Calculated density of states near the Fermi level and work function of films that contain yttrium

We ran PBE calculations in VASP for 16 films that contain yttrium. The table gives the resulting density of states near the Fermi level and work function for each of them. We took structures that had already been relaxed with PBEsol.

| crystal | crystal structure | film | DOS within 0.2 eV of the Fermi level (states/eV per atom) | work function (eV) |
|---|---|---|---|---|
| YRu2Si2(100) | I4/mmm | 6.2 Å | 0.66 | 4.36 |
| Ba3Y2Si10(11-20) | – | 10 Å, Y at the surface | 0.44 | 4.29 |
| YSb(001) | rock salt | 18.4 Å | 0.12 | 4.19 |
| YRu2P2(100) | I4/mmm | 10.0 Å | 0.49 | 4.16 |
| YNi2B2C(100) | I4/mmm | 7.0 Å | 0.47 | 4.08 |
| YSi2(11-20) | P6/mmm | 6.1 Å | 0.39 | 4.01 |
| CaYAl4Si4(11-20) | – | 8 Å, Y at the surface | 0.47 | 3.92 |
| YAl3(0001) | P6_3/mmc | 9.1 Å | 0.68 | 3.82 |
| YTiGe(100) | P4/nmm | 10.0 Å | 1.29 | 3.58 |
| YRh(110) | CsCl type | 12.0 Å | 0.65 | 3.56 |
| YAlSi(100) | Cmcm | 4.0 Å | 0.48 | 3.52 |
| Y4AlNi3(001) | – | 11 Å, Al at the surface | 1.00 | 3.48 |
| Y2CO(10-10) | R-3m | 6.0 Å | 0.47 | 3.41 |
| Y4Ni3Si(001) | – | 11 Å, Si at the surface | 0.84 | 3.30 |
| YNi(001) | Pnma | 10.8 Å | 0.64 | 3.11 |
| YB2(11-20) | P6/mmm | 11.5 Å | 0.37 | 2.92 |

In this table, the density of states near the Fermi level and the work function show no clear relation to each other. YTiGe(100) stands out with the highest density of states near the Fermi level in the table (1.29 states/eV per atom), and YSb(001) has the lowest density of states near the Fermi level (0.12 states/eV per atom).